The table lists the distance to the site's neighbours and change in volume per atom of 13 point defects in crystals that contain silicon. All values were calculated with PBEsol in VASP 6.6.1.

```
crystal   crystal structure                                                             defect  mean distance to neighbours (Å)  change in volume (%)
Si5Sn                  P3m1                                         Co-doped, cell of 24 atoms                            2.184                −2.572
Hf5SiN8               F-43m                                                             10% Al                            2.125                −1.895
Si5Ge3                  R3m                                          P-doped, cell of 32 atoms                            2.378                −0.681
Si5Sn3                 P3m1                                          P-doped, cell of 32 atoms                            2.506                −0.430
WSi2                 P6_222                                                            5.56% N                            2.597                −0.115
RuSi              CsCl type                                          P-doped, cell of 32 atoms                            2.509                −0.059
SrSi2                P4_132                                                           6.25% Ba                            3.305                 0.674
NiRuSi2                P2_1  Zn-doped, −2% biaxial strain in the (001) plane, cell of 32 atoms                            2.642                 0.843
Co4Si3Ge                 R3                                                             25% Ni                            2.546                 1.142
TiSi                   Cmmm                    25% Ge, +1.2% biaxial strain in the (100) plane                            2.743                 1.290
Pt4SiGe3                 Pm                                                           12.5% Ag                            2.743                 1.436
SiC                     R3m                                                           14.3% Ga                            1.999                 2.515
Si2N2O               Cmc2_1                                                             25% Ga                            1.879                 6.576
```

The table showed no evident trend linking the change in volume per atom to the distance to the site's neighbours. The distance to the site's neighbours ranged from 1.879 Å for Si2N2O with 25% Ga to 3.305 Å for SrSi2 with 6.25% Ba.